Crystals of space group Pmm2: maximum zone-centre phonon frequency without LO shift and mean nearest-neighbour distance

This entry collects the maximum zone-centre phonon frequency without LO shift and mean nearest-neighbour distance of 14 crystals of space group Pmm2. All values come from SevenNet-0 calculations run in SevenNet 0.13.0.

| crystal | max. phonon at Γ, no LO shift (cm⁻¹) | mean nearest-neighbour distance (Å) |
|---|---|---|
| GaAg6Bi | 149 | 2.91 |
| CuIrWMo | 208 | 2.65 |
| Ni3Cu3Sn2 | 216 | 2.60 |
| Ta3NbSe10 | 257 | 2.49 |
| KGaSO | 409 | 2.20 |
| Zr2TaNbN4 | 597 | 2.24 |
| ZrHf2NbO8 | 607 | 2.06 |
| Hf2TaNbN4 | 609 | 2.23 |
| TaW2MoC4 | 690 | 2.21 |
| Zr2GeSnO8 | 692 | 2.03 |
| KZr2BiO6 | 697 | 2.17 |
| SrCaHf2O6 | 817 | 2.14 |
| Mg2ScTaO6 | 832 | 1.92 |
| HfTiGe2O6 | 878 | 1.96 |

No crystal here exceeds HfTiGe2O6 in maximum zone-centre phonon frequency without LO shift, and none falls below GaAg6Bi, whose value of 149 cm⁻¹ compares with 878 cm⁻¹ for HfTiGe2O6. There is a broad tendency for the mean nearest-neighbour distance to move opposite to the maximum zone-centre phonon frequency without LO shift, so that a higher maximum zone-centre phonon frequency without LO shift mostly comes with a smaller mean nearest-neighbour distance. Not every pair follows it, however. For Hf2TaNbN4 the maximum zone-centre phonon frequency without LO shift is 609 cm⁻¹ and for KGaSO it is 409 cm⁻¹, so Hf2TaNbN4 has the higher maximum zone-centre phonon frequency without LO shift, but its mean nearest-neighbour distance of 2.23 Å is larger than the 2.20 Å found for KGaSO. Separating out the 7 crystals that contain oxygen gives a mean maximum zone-centre phonon frequency without LO shift of 705 cm⁻¹ for that group and 389 cm⁻¹ for the remainder.